# Outward shift of the neighbours, density of states near the Fermi level, defect formation energy and maximum shift of a host atom in point defects in crystals that contain lanthanum

For 7 point defects in crystals that contain lanthanum, we calculated the outward shift of the neighbours, density of states near the Fermi level, defect formation energy and maximum shift of a host atom with PBEsol, using the unnamed plane-wave code. The results are collected in the table that follows.

```json
[
  {"crystal": "LaPt3Si", "crystal structure": "P4mm", "defect": "La vacancy, cell of 29 atoms", "mean outward shift of neighbours (Å)": -0.030, "DOS within 0.4 eV of the Fermi level (states/eV per atom)": 0.39, "defect formation energy (eV)": 4.60, "max. shift of a host atom (Å)": 0.15},
  {"crystal": "La2AuPt3Si4", "crystal structure": "Amm2", "defect": "La vacancy (next to 2 Au, 8 Pt and 8 Si), cell of 29 atoms", "mean outward shift of neighbours (Å)": -0.024, "DOS within 0.4 eV of the Fermi level (states/eV per atom)": 0.42, "defect formation energy (eV)": 4.85, "max. shift of a host atom (Å)": 0.10},
  {"crystal": "LaS", "crystal structure": "rock salt", "defect": "La vacancy, cell of 31 atoms", "mean outward shift of neighbours (Å)": 0.002, "DOS within 0.4 eV of the Fermi level (states/eV per atom)": 0.51, "defect formation energy (eV)": -1.61, "max. shift of a host atom (Å)": 0.01},
  {"crystal": "La2CuIr4Si3", "crystal structure": "P-4m2", "defect": "Ir vacancy (site 2 of 3), cell of 29 atoms", "mean outward shift of neighbours (Å)": -0.087, "DOS within 0.4 eV of the Fermi level (states/eV per atom)": 0.53, "defect formation energy (eV)": 2.61, "max. shift of a host atom (Å)": 0.13},
  {"crystal": "La2CdNiSb4", "crystal structure": "P-4m2", "defect": "Ni-on-Sb antisite (site 2 of 3), cell of 32 atoms", "mean outward shift of neighbours (Å)": -0.146, "DOS within 0.4 eV of the Fermi level (states/eV per atom)": 0.53, "defect formation energy (eV)": 1.64, "max. shift of a host atom (Å)": 0.31},
  {"crystal": "La2Ni2Sn", "crystal structure": "P4/mbm", "defect": "La vacancy, cell of 29 atoms", "mean outward shift of neighbours (Å)": -0.046, "DOS within 0.4 eV of the Fermi level (states/eV per atom)": 0.72, "defect formation energy (eV)": 3.51, "max. shift of a host atom (Å)": 0.23},
  {"crystal": "La3AlO", "crystal structure": "Pm-3m", "defect": "Al vacancy, cell of 39 atoms", "mean outward shift of neighbours (Å)": 0.043, "DOS within 0.4 eV of the Fermi level (states/eV per atom)": 0.75, "defect formation energy (eV)": 2.66, "max. shift of a host atom (Å)": 0.04}
]
```

The outward shift of the neighbours ranges from -0.146 Å for the Ni-on-Sb antisite in La2CdNiSb4 up to 0.043 Å for the Al vacancy in La3AlO. The maximum shift of a host atom and the outward shift of the neighbours are broadly linked in an inverse way, in that crystals with a larger maximum shift of a host atom mostly show a smaller outward shift of the neighbours. Compare the La vacancy in LaPt3Si and the Ir vacancy in La2CuIr4Si3: the maximum shift of a host atom is larger for the La vacancy in LaPt3Si (0.15 Å, against 0.13 Å), while the outward shift of the neighbours is larger (-0.030 Å, against -0.087 Å).

The defects are neutral, and the energies listed assume that atoms are exchanged with the pure elements.